Listed here are 9 crystals that contain carbon with their mean nearest-neighbour distance, density and minimum direct gap, calculated at the WC level using Quantum ESPRESSO.

```
crystal          mean nearest-neighbour distance (Å)  density (g/cm³)  minimum direct gap (eV)
NaCNO (R3m)                                    1.515             1.85                     4.64
CO2 (Fd-3m)                                    1.367             2.32                     4.03
YGaCO (P6_3mc)                                 2.056             5.74                     2.53
CuCSN (P6_3mc)                                 1.471             3.04                     2.26
YAlCO (P6_3mc)                                 2.000             4.51                     2.13
TiSiC2 (R3m)                                   1.930             3.57                     1.36
YScCO (P6_3mc)                                 2.153             4.45                     1.24
YInCO (P6_3mc)                                 2.215             6.24                     1.09
HfSiC2 (P6_3mc)                                1.969             7.31                     0.99
```

Among these crystals, the mean nearest-neighbour distance reaches its maximum of 2.215 Å for YInCO and its minimum of 1.367 Å for CO2. The table shows a general trend of larger mean nearest-neighbour distances in crystals with higher densities. HfSiC2 does not fit this tendency: its density is higher than that of YScCO (7.31 g/cm³ against 4.45 g/cm³), yet its mean nearest-neighbour distance is smaller (1.969 Å against 2.153 Å). Not all of these crystals are necessarily possible to make, and calculations of this kind do not settle the question. Some exist only on paper.